This entry collects ionisation energy, electron affinity and band gap of 11 films that contain gallium, each obtained with LDA in CP2K 2026.2. Structures used here come from an earlier relaxation with PBEsol.

```
crystal	crystal structure	film	ionisation energy (eV)	electron affinity (eV)	band gap (eV)
AlGa2InSb4(11-20)	P3m1	11.0 Å	4.9	4.05	0.853
Ga2In3As2P3(11-20)	R3m	8.2 Å	5.2	4.12	1.119
Ga3AlN4(010)	Cm	6.3 Å	6.2	4.17	2.060
Ga2HgSe2(010)	–	9 Å, Se at the surface	5.1	4.36	0.717
AlGa3As3P(11-20)	R3m	9.9 Å	5.2	4.44	0.738
GaN(110)	zinc blende	7.9 Å	6.1	4.59	1.486
Ga2InSbAs2(11-20)	P3m1	6.3 Å	4.9	4.76	0.156
Ga3AlAs4(11-20)	R3m	6.0 Å	5.1	4.97	0.179
AlGa2As3(11-20)	P3m1	6.0 Å	5.2	4.97	0.208
Al2Ga2SiO8(001)	C2/m	22.3 Å	7.0	5.28	1.732
Zn2GaPN4(100)	I-4	11.1 Å	6.5	5.71	0.827
```

The band gap tends to follow the ionisation energy: a higher ionisation energy usually comes with a larger band gap. Compare AlGa2As3(11-20) with AlGa2InSb4(11-20): the ionisation energy is 5.2 eV against 4.9 eV, while the band gap is 0.208 eV against 0.853 eV, so the band gap of AlGa2As3(11-20) is smaller despite its higher ionisation energy.

Averaged over the 5 crystals that contain arsenic, the band gap is 0.480 eV, compared with 1.279 eV for the rest. The band gap ranges from 0.156 eV for Ga2InSbAs2(11-20) to 2.060 eV for Ga3AlN4(010).